Computed mean nearest-neighbour distance, density of states near the Fermi level and density of crystals of space group Cm that contain nitrogen

The following table summarizes calculated mean nearest-neighbour distance, density of states near the Fermi level and density for 9 crystals of space group Cm that contain nitrogen. The calculations employed PBEsol as implemented in VASP.

| crystal | mean nearest-neighbour distance (Å) | DOS within 0.2 eV of the Fermi level (states/eV per atom) | density (g/cm³) |
|---|---|---|---|
| Ta2NbN3 | 2.21 | 0.056 | 12.91 |
| In4AsN3 | 2.23 | 0.115 | 6.57 |
| Ga3InSb2N2 | 2.18 | 0.268 | 6.29 |
| Zr3HfTiN5 | 2.21 | 0.361 | 8.40 |
| Hf2Nb3CN4 | 2.18 | 0.362 | 10.63 |
| TiWN | 2.06 | 0.369 | 11.47 |
| Ti3VC2N2 | 2.08 | 0.415 | 5.48 |
| TaW2N3 | 2.18 | 0.424 | 15.91 |
| VW3N5 | 2.02 | 0.445 | 12.18 |

The largest mean nearest-neighbour distance in the table, 2.23 Å, belongs to In4AsN3, and the smallest, 2.02 Å, to VW3N5. A larger mean nearest-neighbour distance is, for the most part, accompanied by a lower density of states near the Fermi level. One departure from the trend concerns TaW2N3 and TiWN: the mean nearest-neighbour distance of TaW2N3 is larger (2.18 Å versus 2.06 Å), yet its density of states near the Fermi level (0.424 states/eV per atom) is higher than that of TiWN (0.369 states/eV per atom).